## Table of mean nearest-neighbour distance, formation energy and band gap for crystals that contain tin

Calculated with r2SCAN+D3(BJ) in VASP, the mean nearest-neighbour distance, formation energy and band gap of 13 crystals that contain tin are set out below. The mean atomic mass requires no calculation, being determined by the formula. These results say nothing about whether each crystal can be synthesised, and some of the structures exist only in theory.

| crystal | structure | mean nearest-neighbour distance (Å) | mean atomic mass (u) | formation energy (eV/atom) | band gap (eV) |
|---|---|---|---|---|---|
| SnS2 | Fd-3m | 2.57 | 60.9 | −0.58 | 1.496 |
| HfSn2S6 | C2/m | 2.55 | 67.6 | −0.98 | 1.050 |
| Hf2SnS6 | C2/m | 2.52 | 74.2 | −1.42 | 1.040 |
| ZrSnSe2S2 | P3m1 | 2.61 | 72.0 | −1.11 | 0.872 |
| ZrSn3Se3S5 | P1 | 2.58 | 70.4 | −0.77 | 0.751 |
| TiSn2Se2S4 | P3m1 | 2.55 | 63.5 | −0.82 | 0.442 |
| ZnSnO3 | R3m | 2.03 | 46.4 | −1.63 | 0.427 |
| ZrSnS4 | C2/m | 2.55 | 56.4 | −1.16 | 0.347 |
| HfSnS4 | P2/m | 2.54 | 70.9 | −1.18 | 0.346 |
| PtSnSe4 | P3m1 | 2.61 | 104.9 | −0.43 | 0.267 |
| TaPt2SnS8 | P2/m | 2.43 | 78.9 | −0.62 | 0.000 |
| TaPt2SnSe8 | P2/m | 2.56 | 110.1 | −0.48 | 0.000 |
| TaPt2SnTe8 | P2/m | 2.75 | 142.6 | −0.27 | 0.000 |

Crystals with a larger mean nearest-neighbour distance tend to have a higher formation energy as well. One departure from the tendency involves ZrSnSe2S2 and TaPt2SnS8. Although ZrSnSe2S2 has the larger mean nearest-neighbour distance of the two, at 2.61 Å against 2.43 Å, its formation energy of −1.11 eV/atom is lower than the −0.62 eV/atom of TaPt2SnS8. Another exception is found for ZrSn3Se3S5 and TaPt2SnSe8. Of the two, ZrSn3Se3S5 has the larger mean nearest-neighbour distance, at 2.58 Å against 2.56 Å, but its formation energy (−0.77 eV/atom) is lower than that of TaPt2SnSe8 (−0.48 eV/atom). The mean nearest-neighbour distance ranges from 2.03 Å for ZnSnO3 to 2.75 Å for TaPt2SnTe8. The series TaPt2SnS8 2.43 Å, TaPt2SnSe8 2.56 Å, TaPt2SnTe8 2.75 Å, in which one element moves down its group, shows a mean nearest-neighbour distance that rises at every step.